Here we have 10 crystals of the CsCl type, and the table gives their Fermi velocity and density of states near the Fermi level as we calculate them with LDA+SOC in Elk 10.4.9. The geometry comes from another method: we relax each crystal structure with PBEsol before computing anything else.

| crystal | mean Fermi velocity (×10⁵ m/s) | DOS within 0.2 eV of the Fermi level (states/eV per atom) |
|---|---|---|
| AlRu | 5.6 | 0.76 |
| CdAu | 14.9 | 0.24 |
| AlNi | 7.1 | 0.41 |
| ZrNi | 4.4 | 1.12 |
| TiNi | 3.4 | 1.38 |
| HfRh | 5.5 | 0.90 |
| ThY | 3.2 | 1.64 |
| YZn | 2.8 | 1.19 |
| ThLa | 3.2 | 2.11 |
| BeNi | 4.3 | 0.47 |

The density of states near the Fermi level runs from 0.24 states/eV per atom for CdAu up to 2.11 states/eV per atom for ThLa. Fermi velocity and density of states near the Fermi level tend to pull in opposite directions here: a higher Fermi velocity usually comes with a lower density of states near the Fermi level. Take HfRh and BeNi. The Fermi velocity of HfRh is higher, 5.5 ×10⁵ m/s against 4.3 ×10⁵ m/s, but its density of states near the Fermi level, 0.90 states/eV per atom, is higher than that of BeNi, 0.47 states/eV per atom.